Below are net spin moment per atom and lattice parameter a for 12 crystals of space group F-43m that contain ruthenium. They come from calculations with PBEsol, carried out in VASP.

```
crystal     net moment per atom (μB)   a (Å)
FeCoRuSi                       1.135  5.7108
MnNiRuGe                       1.049  5.8581
MnCoRuSi                       1.000  5.7237
CoNiCuRu                       0.930  5.7213
CrCoRuSi                       0.750  5.7286
TiCoNiRu                       0.659  5.8399
TaCoNiRu                       0.473  5.9455
AlCoCuRu                       0.363  5.7857
CaRuPbBiO6                     0.297  8.3204
CaZrRuPbO6                     0.202  8.0048
BaSrZrRuO6                     0.200  8.0959
SrCaTaRuO6                     0.092  7.8896
```

Crystals with a larger net spin moment per atom tend to have a smaller lattice parameter a, though not in every case. The tendency does not hold for MnNiRuGe and CrCoRuSi. Although MnNiRuGe has the larger net spin moment per atom, 1.049 μB compared with 0.750 μB, its lattice parameter a of 5.8581 Å is larger than the 5.7286 Å of CrCoRuSi. CaRuPbBiO6 likewise does not follow the pattern when set beside SrCaTaRuO6. With 0.297 μB against 0.092 μB, its net spin moment per atom is larger, while its lattice parameter a is larger: 8.3204 Å for CaRuPbBiO6 and 7.8896 Å for SrCaTaRuO6. The lattice parameter a is largest for CaRuPbBiO6, with 8.3204 Å, and smallest for FeCoRuSi, with 5.7108 Å. Averaged over the 4 crystals that contain oxygen, the lattice parameter a is 8.0777 Å. For the rest it is 5.7892 Å.